**The formation energy, density and volume per atom of crystals of space group R-3 from calculations**

In this section we compare 12 crystals of space group R-3. With PET-OMat-S+D3(BJ) in UPET 0.3.1, we calculate their formation energy, density and volume per atom, which the table lists. We obtain the mean atomic mass from the formula, not from the calculations.

```
crystal   formation energy (eV/atom)  density (g/cm³)  volume per atom (Å³)  mean atomic mass (u)
AlCl3                        -1.8264            2.483                  22.3                 33.33
KBaI3                        -1.9210            3.650                  50.7                111.43
PI3                          -0.3901            4.631                  36.9                102.92
LaI3                         -1.8207            4.681                  46.1                129.90
SrSbSe3                      -0.7760            4.716                  31.4                 89.26
HfSn2S6                      -0.8724            5.018                  22.4                 67.59
SbI3                         -0.6762            5.169                  40.4                125.62
AsI3                         -0.5310            5.198                  36.4                113.91
CrSiTe3                      -0.1980            5.930                  25.9                 92.58
HgSnS3                       -0.3895            6.093                  22.6                 83.10
Zr2HfSe6                     -1.3448            6.326                  24.3                 92.75
CrGeTe3                      -0.1838            6.376                  26.4                101.49
```

Of all the crystals here, CrGeTe3 shows the highest density, at 6.376 g/cm³, while AlCl3 shows the lowest density, at 2.483 g/cm³. The formation energy and the density mostly rise together: a higher formation energy usually comes with a higher density. PI3 does not follow this trend. Its formation energy is higher than that of Zr2HfSe6 (-0.3901 eV/atom against -1.3448 eV/atom), but its density is lower (4.631 g/cm³ against 6.326 g/cm³).